Crystals of space group Cmcm that contain lead: formation energy and volume per atom

This table holds calculated formation energy and volume per atom for 18 crystals of space group Cmcm that contain lead. The method is PBE, and the program is VASP. Unlike the other columns, the mean atomic mass is taken from the formula alone.

| crystal | formation energy (eV/atom) | volume per atom (Å³) | mean atomic mass (u) |
|---|---|---|---|
| SrTi2PbO6 | -2.732 | 12.37 | 49 |
| HfPbO3 | -2.582 | 14.13 | 87 |
| Mn5Ga3Pb2 | 0.211 | 16.99 | 90 |
| Nd2Ni5Pb | -0.185 | 18.06 | 99 |
| La2MnZn4Pb | -0.289 | 22.48 | 100 |
| Nd2Al5Ni3Pb4 | -0.187 | 22.49 | 102 |
| VPb3N3 | 0.224 | 19.14 | 102 |
| Er2Fe5Pb | 0.012 | 17.79 | 103 |
| Au2PbP2 | -0.165 | 21.64 | 133 |
| InPb2N | 0.410 | 24.15 | 136 |
| Ca2ZnNi2Pb6 | -0.089 | 26.46 | 137 |
| Lu3Mn2GePb2 | -0.253 | 22.37 | 140 |
| SrMn3Pb6 | 0.125 | 26.76 | 150 |
| Cs3NiPb4 | -0.093 | 41.35 | 161 |
| Au2PbSb2 | 0.156 | 32.07 | 169 |
| NdCoPb4 | -0.047 | 26.69 | 172 |
| BaPb | -0.610 | 42.41 | 172 |
| DyNiPb4 | -0.080 | 26.56 | 175 |

The volume per atom ranges from 12.37 Å³ for SrTi2PbO6 up to 42.41 Å³ for BaPb. Crystals with a higher mean atomic mass mostly have a larger volume per atom too. Compare DyNiPb4 and Cs3NiPb4. The mean atomic mass of DyNiPb4 is higher, 175 u against 161 u, but its volume per atom is smaller: 26.56 Å³ against 41.35 Å³. The same thing happens with Er2Fe5Pb and La2MnZn4Pb. The mean atomic mass of Er2Fe5Pb is higher (103 u against 100 u), but its volume per atom, 17.79 Å³, is smaller than that of La2MnZn4Pb, which is 22.48 Å³. The mean atomic mass of BaPb is 172 u, that of DyNiPb4 175 u, close to each other. Yet the volume per atom is 42.41 Å³ for BaPb and 26.56 Å³ for DyNiPb4.